VASP was used with LAK for all entries. The table holds effective electron mass, density and volume per atom. It covers 8 crystals of space group P3m1.

```
crystal  electron mass (mₑ)  density (g/cm³)  volume per atom (Å³)
TiSiC2                 0.79              3.5                11.947
HfSiC2                 0.69              7.2                13.318
ZrSiC2                 0.56              4.4                13.585
ScBiO3                 0.42              7.3                13.763
Zn2SeS                 0.19              4.6                22.024
MgZnSe2                0.18              4.1                25.187
ScIn3N4                0.15              5.8                15.833
AlIn3N4                0.11              6.0                14.737
```

There is an inverse trend here. Where the effective electron mass is larger, the volume per atom is mostly smaller. An exception is Zn2SeS compared with AlIn3N4. Its effective electron mass is larger: 0.19 mₑ versus 0.11 mₑ. Its volume per atom is larger: 22.024 Å³ versus 14.737 Å³. One element moves down its group in TiSiC2 0.79 mₑ, ZrSiC2 0.56 mₑ, HfSiC2 0.69 mₑ. The effective electron mass rises at some steps and falls at others.